Using r2SCAN in GPAW 26.7.0, I worked out the density of states near the Fermi level and substitution energy for 8 point defects in crystals that contain strontium, and these calculated values make up the table below.

| crystal | crystal structure | defect | DOS within 0.4 eV of the Fermi level (states/eV per atom) | substitution energy (eV) |
|---|---|---|---|---|
| SrAg2Ge2 | I4/mmm | Ba-doped, cell of 25 atoms | 0.317 | 0.1 |
| SrCu4As2 | R-3m | Lu-doped, cell of 28 atoms | 0.198 | 0.4 |
| SrPt2 | cubic Laves | Ta-doped, cell of 24 atoms | 0.551 | 3.6 |
| SrAlSi | P-6m2 | In-doped, cell of 24 atoms | 0.360 | 0.1 |
| SrN2 | I4/mmm | C-doped, cell of 24 atoms | 0.496 | −0.1 |
| SrAl4 | I4/mmm | Ba-doped, cell of 25 atoms | 0.252 | 0.0 |
| SrGa2 | P6/mmm | Ba-doped, cell of 24 atoms | 0.384 | 0.1 |
| SrAl2Si2 | P-3m1 | Ga-doped, cell of 30 atoms | 0.108 | 0.3 |

Looking at the substitution energy, the two ends of the range are Ta-doped SrPt2 at 3.6 eV and C-doped SrN2 at −0.1 eV. I could not find a clear connection between the substitution energy and the density of states near the Fermi level in these results. The defect energies are for neutral defects, with atoms exchanged with the pure elements.